### Tabulated elastic constant C44, minimum optical phonon frequency and shear modulus of crystals of space group P4/mmm

The following table contains calculated values of the elastic constant C44, minimum optical phonon frequency and shear modulus for 10 crystals of space group P4/mmm. The calculations were performed in UPET with PET-OMat-S.

| crystal | C44 (GPa) | min. optical phonon at Γ (cm⁻¹) | shear modulus (GPa) |
|---|---|---|---|
| TaRu3Si2 | 76 | 48.9 | 91.39 |
| Zr2AgPt | 27 | 67.6 | 16.02 |
| Al5FeCu4 | 75 | 74.3 | 43.35 |
| Fe3Ni2Pt | 116 | 82.1 | 90.87 |
| Co2Ni9Pt | 126 | 93.4 | 91.79 |
| FePd3 | 81 | 96.7 | 56.49 |
| GaFe6Pt | 94 | 105.6 | 47.09 |
| FeNi6Pt | 121 | 115.7 | 89.24 |
| FeCo6Pt | 123 | 117.7 | 86.76 |
| TaNbCo6 | 156 | 130.2 | 114.12 |

At 130.2 cm⁻¹, the minimum optical phonon frequency of TaNbCo6 is the highest in this set. That of TaRu3Si2, at 48.9 cm⁻¹, is the lowest. As a rule, though not without exceptions, the crystals with the higher elastic constant C44 are also those with the higher minimum optical phonon frequency. One exception is Fe3Ni2Pt, compared with FePd3. Although the elastic constant C44 of Fe3Ni2Pt is higher (116 GPa against 81 GPa), its minimum optical phonon frequency (82.1 cm⁻¹) is lower than that of FePd3 (96.7 cm⁻¹).